### Calculated values of mean nearest-neighbour distance, basal-plane product of resistivity and mean free path and basal-plane Drude plasma energy: crystals that contain arsenic

Listed here are 7 crystals that contain arsenic together with their mean nearest-neighbour distance, basal-plane product of resistivity and mean free path and basal-plane Drude plasma energy, as calculated in VASP at the PBE level.

| crystal | mean nearest-neighbour distance (Å) | basal-plane product of resistivity and mean free path (×10⁻¹⁶ Ω m²) | basal-plane Drude plasma energy (eV) |
|---|---|---|---|
| NiAs (NiAs type) | 2.455 | 8.37 | 6.3 |
| Al2AsP (R-3m) | 2.568 | 13.32 | 5.6 |
| SrCo2As2 (I4/mmm) | 2.520 | 11.84 | 4.2 |
| SrRu2As2 (I4/mmm) | 2.625 | 24.42 | 3.2 |
| LaRu2As2 (I4/mmm) | 2.617 | 23.50 | 3.2 |
| VAs (NiAs type) | 2.504 | 16.92 | 2.6 |
| In3AsN2 (P3m1) | 2.264 | 42.42 | 2.5 |

Where the basal-plane product of resistivity and mean free path is larger, the basal-plane Drude plasma energy is usually lower, although the relation is not strict. The tendency does not hold for SrRu2As2 and VAs. Although SrRu2As2 has a larger basal-plane product of resistivity and mean free path (24.42 ×10⁻¹⁶ Ω m², against 16.92 ×10⁻¹⁶ Ω m² for VAs), its basal-plane Drude plasma energy of 3.2 eV is higher than the 2.6 eV of VAs.